For 10 crystals that contain sulfur we tabulate the band gaps. These are computed results, obtained with PBE+D3 using VASP. Structural relaxation was carried out earlier with r2SCAN and not repeated for these calculations. We include the mean atomic mass for comparison, but it is derived from the formula rather than from the calculations.

```
crystal            band gap (eV)  mean atomic mass (u)
Li2SO4 (P2_1/c)            6.306                 15.71
Li4SeSO8 (P-1)             4.585                 19.06
MgCdS2 (P3m1)              1.986                 50.21
KAgSb2S4 (C2)              0.913                 64.84
Cd3SeS2 (Cm)               0.867                 80.05
ZnCd2Se2S (I-4m2)          0.842                 80.03
Cd3TeSeS (Cm)              0.523                 95.98
Cd6TeSe2S3 (Cm)            0.497                 88.02
Cd6Te3Se2S (Cm)            0.476                103.94
MgCdHg3S5 (Imm2)           0.410                 89.88
```

The band gap and the mean atomic mass tend to move in opposite directions: a larger band gap mostly goes with a lower mean atomic mass. The trend does not hold for Cd3SeS2 and ZnCd2Se2S. Although the band gap of Cd3SeS2 is larger (0.867 eV against 0.842 eV), its mean atomic mass of 80.05 u is higher than the 80.03 u of ZnCd2Se2S. If we separate out the 7 crystals that contain cadmium, their mean band gap comes to 0.800 eV, compared with 3.935 eV for the rest. For the band gap, the extremes are Li2SO4 (6.306 eV) and MgCdHg3S5 (0.410 eV), the former being the largest and the latter the smallest.